For 12 crystals that contain vanadium, the formation energies were calculated with r2SCAN, using VASP, and are listed below. The mean atomic mass follows from the chemical formula and is not a result of the calculations.

```
crystal,structure,formation energy (eV/atom),mean atomic mass (u)
TaVMo8Si3Ge3,C2,-0.300,81.4
V6SnPb,Pm-3,0.035,78.9
V6PdPt,P4/mmm,-0.194,75.9
TaVN2,Cm,-0.949,65.0
HfVN2,P-6,-1.417,64.4
Nb2V3WC3,R3,-0.501,62.1
Ti3VW2N6,Amm2,-1.250,53.9
TiTaVB3,Imm2,-0.535,52.0
V2AlBiO8,P-1,-2.436,38.8
TiV4RuW2O20,Pm,-2.245,37.2
K3TaV2O9,P4/mmm,-2.531,36.3
Li7VAs4,C2/c,-0.801,33.3
```

Across the table, the formation energy mostly increases with the mean atomic mass. Compared with TiTaVB3, HfVN2 has a higher mean atomic mass (64.4 u against 52.0 u) but a formation energy that is lower (−1.417 eV/atom against −0.535 eV/atom). This pair runs against the tendency. A further exception concerns V2AlBiO8 and Li7VAs4: V2AlBiO8 has the higher mean atomic mass (38.8 u against 33.3 u), yet its formation energy is lower (−2.436 eV/atom against −0.801 eV/atom). Of all entries, V6SnPb has the highest formation energy (0.035 eV/atom) and K3TaV2O9 the lowest formation energy (−2.531 eV/atom).